Table of distance to the site's neighbours and maximum gap near the Fermi level, point defects in crystals that contain magnesium

Below are distance to the site's neighbours and maximum gap near the Fermi level of 16 point defects in crystals that contain magnesium. The values come from PBEsol calculations run in Quantum ESPRESSO.

```
crystal      crystal structure                                            defect  mean distance to neighbours (Å)  max. gap near the Fermi level (eV)
MgPbSeS                    R3m                                            25% Cl                            2.929                                0.22
Mg4ZnO5                   R-3m                                             20% F                            2.378                                0.53
Mg2Zn3O5                 I-4m2                                             10% F                            2.131                                0.92
MgNb2O6                P-42_1m                        Ir-doped, cell of 36 atoms                            1.965                                0.94
MgZn5O6                   P31m                         F-doped, cell of 36 atoms                            2.173                                1.07
MgZn3O4                     Pm                                          16.7% Al                            1.811                                1.22
Mg2C3                     Pnnm                        Ba-doped, cell of 30 atoms                            2.700                                1.27
Mg3ZnCd2Se6                 Cm                                           8.33% P                            2.489                                1.28
MgZnO2                    P3m1                                          16.7% Al                            1.807                                1.41
MgAl2C2                  P-3m1                                           16.7% P                            2.386                                1.57
MgZnAl4O8                F-43m                        Pb-doped, cell of 28 atoms                            2.252                                1.68
Mg2TiGeO6                   R3                        Cu-doped, cell of 40 atoms                            2.100                                1.86
Cs2Mg2I3Br3                 Pm                                          11.1% Te                            2.853                                2.33
MgCdF4                    Cmmm  12.5% O, +1.5% biaxial strain in the (010) plane                            2.249                                2.35
MgH2O2                       –                 Li-doped, sheet, cell of 35 atoms                            2.147                                3.20
Mg3ZnO4                  Pm-3m                        Li-doped, cell of 32 atoms                            2.149                                3.28
```

Sorting by maximum gap near the Fermi level gives no recognisable pattern in distance to the site's neighbours. The maximum gap near the Fermi level of Cs2Mg2I3Br3 with 11.1% Te and MgCdF4 with 12.5% O is almost equal, 2.33 eV and 2.35 eV. Their distance to the site's neighbours differs clearly: 2.853 Å against 2.249 Å.